Calculated elastic constant C44, elastic constant C13, elastic constant C12 and lattice parameter a of crystals of space group P4mm that contain bismuth

Calculations with UPET at the PET-MAD-S 1.6 level yielded the elastic constant C44, elastic constant C13, elastic constant C12 and lattice parameter a reported below for 6 crystals of space group P4mm that contain bismuth.

```
crystal     C44 (GPa)  C13 (GPa)  C12 (GPa)  a (Å)
Ba2VBiN4         5.18         62      94.23  4.087
Ca4ZnBi         19.51         18      17.44  4.751
Ca4SnBi         19.91         19       8.51  4.869
Ca4AlBi         20.85         22      21.00  4.834
Ca4InBi         21.40         21      21.02  4.845
Nb2Ge2BiSb      91.54         58      88.79  3.781
```

The elastic constant C12 tends to decrease as the lattice parameter a increases, so that crystals whose lattice parameter a is larger mostly show a lower elastic constant C12. For Ca4InBi and Ca4ZnBi the tendency does not hold. With 4.845 Å, the lattice parameter a of Ca4InBi is larger than the 4.751 Å of Ca4ZnBi, yet its elastic constant C12, 21.02 GPa, is higher than 17.44 GPa. The lattice parameter a is largest for Ca4SnBi (4.869 Å) and smallest for Nb2Ge2BiSb (3.781 Å).